Crystals of two elements: minimum direct gaps

Calculations with LDA in ABINIT 10.8.3 were carried out for 8 crystals of two elements, and the resulting minimum direct gaps are tabulated below. Structures relaxed beforehand with PBE were used. The mean atomic mass column follows directly from the formula, not from the calculations.

```
crystal  structure  mean atomic mass (u)  minimum direct gap (eV)
ZrO2      P4_2/nmc                 41.07                    4.036
ZrO2      fluorite                 41.07                    3.604
ZrO2        P2_1/c                 41.07                    3.574
TiO2        C222_1                 26.62                    3.217
LiH      rock salt                  3.97                    2.611
TiO2      P4_2/nmc                 26.62                    2.485
Au2O3         Fdd2                 88.39                    0.999
SnO2      P4_2/nmc                 50.24                    0.685
```

- The minimum direct gap ranges from 0.685 eV for SnO2 to 4.036 eV for ZrO2 (P4_2/nmc).
- Sorting by the mean atomic mass does not bring the minimum direct gap into any recognisable order.
- For the 3 crystals that contain zirconium, the minimum direct gap averages 3.738 eV. The remaining crystals average 1.999 eV.